Ionisation energy and electron affinity of films that contain oxygen

Table of ionisation energy and electron affinity, calculated with HSE06@PBE in GPAW 26.7.0, covering 14 films that contain oxygen. Geometries: taken from a prior relaxation with PBE.

| crystal | crystal structure | film | ionisation energy (eV) | electron affinity (eV) |
|---|---|---|---|---|
| BaO2(001) | I4/mmm | 3.5 Å | 5.539 | 1.12 |
| Li2O(110) | antifluorite | 11.5 Å | 6.149 | 1.30 |
| MgO(11-20) | P6_3/mmc | 7.0 Å | 6.621 | 2.09 |
| HfO2(001) | rutile | 14.6 Å | 6.839 | 1.64 |
| CsClO3(100) | Pmn2_1 | 9.8 Å | 7.334 | 0.84 |
| MgBe3O4(010) | Cm | 5.7 Å | 7.430 | 1.69 |
| ZrGeO4(100) | I-4m2 | 5.8 Å | 7.675 | 3.54 |
| LaBO3(010) | P2_1/m | 5.1 Å | 7.727 | 1.85 |
| Si2N2O(110) | Cmc2_1 | 4.7 Å | 7.729 | 2.95 |
| PbCO3(010) | Pnma | 7.9 Å | 8.115 | 2.85 |
| ZrHf3O8(010) | Cmmm | 10.4 Å | 8.207 | 3.58 |
| ZrO2(100) | Pca2_1 | 10.6 Å | 8.320 | 2.68 |
| GeO2(001) | P4_2/mnm | 7.3 Å | 8.497 | 6.49 |
| SnO2(0001) | P3_221 | 12.8 Å | 8.794 | 5.82 |

Range of ionisation energy: from 5.539 eV for BaO2(001) up to 8.794 eV for SnO2(0001). Most crystals with a higher ionisation energy have a larger electron affinity too, but the trend is not strict. Compare ZrO2(100) with ZrGeO4(100): ZrO2(100) has the higher ionisation energy (8.320 eV against 7.675 eV) but the smaller electron affinity (2.68 eV against 3.54 eV).